### Point defects in crystals that contain selenium and their calculated maximum gap near the Fermi level, outward shift of the neighbours and maximum shift of a host atom

In the table below are the maximum gap near the Fermi level, outward shift of the neighbours and maximum shift of a host atom of 7 point defects in crystals that contain selenium. These values were not taken from elsewhere but calculated by us with PBE in VASP.

```
crystal   crystal structure                                                      defect  max. gap near the Fermi level (eV)  mean outward shift of neighbours (Å)  max. shift of a host atom (Å)
Cd7Se2S5                R3m            Se-on-S antisite (site 1 of 5), cell of 42 atoms                               0.582                                   0.1                            0.1
Cd6Se5S                P3m1            S-on-Se antisite (site 4 of 5), cell of 36 atoms                               0.573                                  -0.1                            0.1
Pb3SeS2              I4/mmm                                Se vacancy, cell of 29 atoms                               0.293                                  -0.1                            0.1
ZnCdSeS                P3m1  Cd-on-Zn antisite (next to 1 S and 3 Se), cell of 32 atoms                               0.733                                   0.1                            0.1
Zn3TeSeS               P3m1         Zn vacancy (next to 1 S and 3 Te), cell of 23 atoms                               0.515                                  -0.2                            0.2
Pb3TeSeS               P3m1         Pb vacancy (next to 3 S and 3 Se), cell of 23 atoms                               0.702                                   0.2                            0.3
Mg4ZnSe5               I4/m        Se vacancy (next to 4 Mg and 2 Zn), cell of 29 atoms                               1.173                                   0.3                            0.3
```

The maximum gap near the Fermi level ranges from 0.293 eV for the Se vacancy in Pb3SeS2 up to 1.173 eV for the Se vacancy in Mg4ZnSe5. As the maximum gap near the Fermi level becomes larger, the outward shift of the neighbours generally becomes larger as well, though a few crystals may depart from this pattern. Against this trend, the Cd-on-Zn antisite in ZnCdSeS combines a larger maximum gap near the Fermi level than the Pb vacancy in Pb3TeSeS (0.733 eV versus 0.702 eV) with an outward shift of the neighbours that is smaller (0.1 Å versus 0.2 Å). The mean maximum gap near the Fermi level of the 3 crystals that contain zinc is 0.807 eV. The crystals that remain have a mean maximum gap near the Fermi level of 0.537 eV.